## Crystals that contain tungsten: formation energy and mean nearest-neighbour distance

This covers 12 crystals that contain tungsten. The formation energy and mean nearest-neighbour distance in the table were all obtained from PBE calculations in VASP 6.6.1. Calculations of this kind can't show whether all of these crystals can be made. A few of them exist only on paper so far.

```
crystal,structure,formation energy (eV/atom),mean nearest-neighbour distance (Å)
ZrW3Si8,Amm2,-0.1158,2.548
W2SeO9,P4/mmm,-1.3802,1.891
TiAl2Co2W,Pm,-0.2895,2.484
W2MoSiC2,Amm2,-0.0312,2.258
Nb3W3C2N4,Cm,-0.5441,2.176
VWO4,Pmn2_1,-2.1485,1.937
TiNbCo9W,P4mm,-0.1767,2.522
W2MoSi6,Immm,-0.3896,2.608
WMo3,P4/mmm,-0.0076,2.742
TiWN2,R-3m,-0.8108,2.132
W3Si5Ge,Imm2,-0.2550,2.604
TaW3N4,P-3m1,-0.3958,2.185
```

WMo3 has the largest mean nearest-neighbour distance in the table (2.742 Å), and W2SeO9 has the smallest mean nearest-neighbour distance (1.891 Å). There is a general tendency for the formation energy to be higher where the mean nearest-neighbour distance is larger, with some exceptions. W2MoSi6 doesn't fit that tendency. Its mean nearest-neighbour distance is larger than that of W2MoSiC2 (2.608 Å against 2.258 Å), yet its formation energy is lower (-0.3896 eV/atom against -0.0312 eV/atom).